## Calculated distance to the site's neighbours and substitution energy for molybdenum-doped crystals that contain sulfur

We calculate the distance to the site's neighbours and substitution energy of 8 molybdenum-doped crystals that contain sulfur with r2SCAN, using the unnamed code, and collect the results below.

| crystal | crystal structure | defect | mean distance to neighbours (Å) | substitution energy (eV) |
|---|---|---|---|---|
| Na3SbSeS3 | R3m | Mo-doped, cell of 32 atoms | 2.278 | −0.60 |
| Cu2ZnSnS4 | I-42m | Mo-doped, cell of 40 atoms | 2.303 | 2.32 |
| ZnS | P6_3mc | Mo-doped, cell of 48 atoms | 2.347 | 3.57 |
| Ta3S5 | P1 | Mo-doped, cell of 32 atoms | 2.458 | 1.18 |
| TiS | WC type | Mo-doped, cell of 36 atoms | 2.485 | 2.42 |
| SnS | Pnma | Mo-doped, cell of 32 atoms | 2.512 | 1.91 |
| TaAgS3 | Cmcm | Mo-doped, cell of 30 atoms | 2.542 | 2.12 |
| Nb3S4 | P6_3/m | Mo-doped, cell of 28 atoms | 2.580 | 0.94 |

At 3.57 eV, the substitution energy of Mo-doped ZnS is the highest in the set. Mo-doped Na3SbSeS3 has the lowest, −0.60 eV. The table shows no clear relation between the distance to the site's neighbours and the substitution energy.